A survey of crystals of space group P3m1 that contain sulfur: computed lattice parameter a and maximum atomic spin moment

Gathered in the table are 15 crystals of space group P3m1 that contain sulfur, together with their lattice parameter a and maximum atomic spin moment as calculated with VASP using rev-vdW-DF2.

| crystal | a (Å) | max. spin moment of an atom (μB) |
|---|---|---|
| Zr2HfVS8 | 3.5620 | 1.150 |
| VMo3SeS7 | 3.1834 | 0.688 |
| TiVSe3S | 3.4048 | 0.976 |
| VSbS3 | 3.8193 | 1.851 |
| TiMo3Te3S5 | 3.2743 | 0.211 |
| VMo3Te7S | 3.4944 | 0.814 |
| V2WSe4S2 | 3.2546 | 0.804 |
| VSnSe2S2 | 3.5766 | 1.179 |
| HfVSe3S | 3.5476 | 1.161 |
| VWSeS3 | 3.2035 | 0.668 |
| PdReSe2S2 | 3.4961 | 0.743 |
| VPtSe2S2 | 3.5335 | 1.248 |
| ZrVMoS6 | 3.3813 | 1.016 |
| ZrVSe3S | 3.5585 | 1.197 |
| ZrVSnS6 | 3.5536 | 1.141 |

The maximum atomic spin moment spans the range from 0.211 μB for TiMo3Te3S5 to 1.851 μB for VSbS3. The data suggest that the maximum atomic spin moment is generally larger in crystals whose lattice parameter a is larger. One pair that goes against it is Zr2HfVS8 and VPtSe2S2. Although Zr2HfVS8 has the larger lattice parameter a, 3.5620 Å compared with 3.5335 Å, its maximum atomic spin moment of 1.150 μB is smaller than the 1.248 μB of VPtSe2S2. Those 4 crystals in the table that contain molybdenum show a mean maximum atomic spin moment of 0.682 μB, the rest one of 1.102 μB.

Calculations such as these say nothing about whether all of the crystals can be made, and some remain purely hypothetical.